Below are the calculated volume per atom and effective electron mass of 6 crystals of space group P-4m2. All values come from PBE calculations in VASP. The calculations leave open whether all of these crystals can be made. Some of them have only been proposed on paper.

\begin{tabular}{lrr}
\hline
crystal & volume per atom (Å³) & electron mass (mₑ) \\
\hline
Al3GaSb2P2 & 25.09 & 0.144 \\
Lu2TaNbSi4O16 & 11.02 & 2.012 \\
ZrTa2GeO8 & 11.28 & 0.773 \\
GaAlN2 & 11.20 & 0.239 \\
LuMgAlC2 & 15.05 & 0.278 \\
BaNa2Sr3Li2H12 & 12.83 & 0.405 \\
\hline
\end{tabular}

In this set, Lu2TaNbSi4O16 has the smallest volume per atom, 11.02 Å³, and Al3GaSb2P2 the largest, 25.09 Å³. As a tendency, the volume per atom is smaller for the crystals with a larger effective electron mass. BaNa2Sr3Li2H12 does not follow this tendency: its effective electron mass is larger than that of GaAlN2 (0.405 mₑ compared with 0.239 mₑ), yet its volume per atom is larger (12.83 Å³ compared with 11.20 Å³). The 3 crystals that contain aluminium have a mean volume per atom of 17.11 Å³. For the others, the mean is 11.71 Å³.